The table lists the densities of states near the Fermi level of 9 crystals that contain bismuth, calculated with r2SCAN in GPAW. Relaxation of the structures was done earlier with rev-vdW-DF2, not with the method used here. Mean atomic mass is fixed by the formula and is not a result of the calculations.

| crystal | structure | mean atomic mass (u) | DOS within 0.2 eV of the Fermi level (states/eV per atom) |
|---|---|---|---|
| MoBiF | P-6m2 | 107.98 | 0.79 |
| CdSnBiSb | Pmm2 | 140.47 | 0.44 |
| Ge2BiSbSe5 | P3m1 | 96.76 | 0.09 |
| Ge2Bi2O5 | P-3m1 | 71.47 | 0.07 |
| ScInBiI | P-6m2 | 123.91 | 0.58 |
| WBiI | P-6m2 | 173.24 | 0.93 |
| WMoBi2I2 | P-6m2 | 158.59 | 0.97 |
| NbBiCl | P3m1 | 112.45 | 0.53 |
| ScGe2BiSe5 | P3m1 | 88.23 | 0.19 |

In most cases, a crystal with a higher mean atomic mass also has a higher density of states near the Fermi level. Not all crystals follow this. CdSnBiSb has a higher mean atomic mass than MoBiF (140.47 u against 107.98 u) but a lower density of states near the Fermi level (0.44 states/eV per atom against 0.79 states/eV per atom). Crystals that contain germanium (3 in the table) average 0.12 states/eV per atom in density of states near the Fermi level, the rest 0.71 states/eV per atom.